### Crystals that contain germanium: band gap, volume per atom and formation energy

For a first look at crystals that contain germanium, the table shows the band gap, volume per atom and formation energy of 8 of them, as calculated with r2SCAN+rVV10 in VASP. One column is different from the rest: the mean atomic mass follows from the formula and is not a calculated result.

```
crystal	band gap (eV)	volume per atom (Å³)	mean atomic mass (u)	formation energy (eV/atom)
GeBi4Te7 (P-3m1)	0.8	33.57	150	-0.224
Ge2BiSbTe5 (R3m)	0.3	31.15	124	-0.112
ScGeSbTe4 (R3m)	0.0	30.21	107	-0.550
ScGaGe2Te5 (P3m1)	0.0	27.63	100	-0.449
Ge3PbSe4 (Pm)	0.9	24.87	93	-0.304
Ti4Ni3PtGe4 (P-43m)	0.4	15.44	71	-0.785
Ge2SeS (P1)	1.1	22.39	64	-0.263
Si4Ge2PbC3 (Imm2)	0.0	16.12	50	0.249
```

The volume per atom does not follow the band gap in any clear way for these crystals.